### Calculated density of states near the Fermi level and defect formation energy for point defects in crystals that contain platinum

This memo covers 14 point defects in crystals that contain platinum. For each one the table gives the density of states near the Fermi level and defect formation energy, calculated with PBEsol in VASP 6.6.1.

```
crystal	crystal structure	defect	DOS within 0.4 eV of the Fermi level (states/eV per atom)	defect formation energy (eV)
Nb3Pt	Pm-3n	H interstitial, cell of 33 atoms	0.992	-0.034
Ni3Pt3Sb2	P-4m2	Sb vacancy (next to 4 Ni and 8 Pt), cell of 31 atoms	0.719	0.598
TiAlPt2	P4/mmm	Ti vacancy, −1% biaxial strain in the (001) plane, cell of 47 atoms	0.634	2.084
ThPt2Si2	Immm	Si-on-Pt antisite, −1.2% biaxial strain in the (100) plane, cell of 25 atoms	0.423	1.620
LaYPt4Si4	Cmmm	Pt vacancy (site 1 of 2), cell of 29 atoms	0.404	3.261
PtGe2	Pnnm	Pt vacancy, cell of 23 atoms	0.390	1.344
PdPtSi	I-4m2	O interstitial, +3% biaxial strain in the (001) plane, cell of 25 atoms	0.342	0.136
ZnAl2Ga2Pt	R3m	Pt-on-Zn antisite, cell of 24 atoms	0.329	-2.419
PtSi	Pnma	Si interstitial, cell of 33 atoms	0.314	6.233
NiPtSi2	Pmc2_1	Ni vacancy, cell of 31 atoms	0.268	1.886
Pt2Si3	P6_3/mmc	H interstitial, cell of 31 atoms	0.260	0.865
PdPtSiGe	Pmn2_1	Pt-on-Ge antisite, cell of 32 atoms	0.260	0.507
PtIrSiGe	Pmc2_1	Pt vacancy, cell of 31 atoms	0.217	2.300
PdPtIr2Si4	Pm	Pt-on-Pd antisite, cell of 32 atoms	0.168	-0.315
```

Knowing the density of states near the Fermi level of a crystal in this set tells me little about its defect formation energy. Defect energies are given for neutral defects, with atoms exchanged with the pure elements.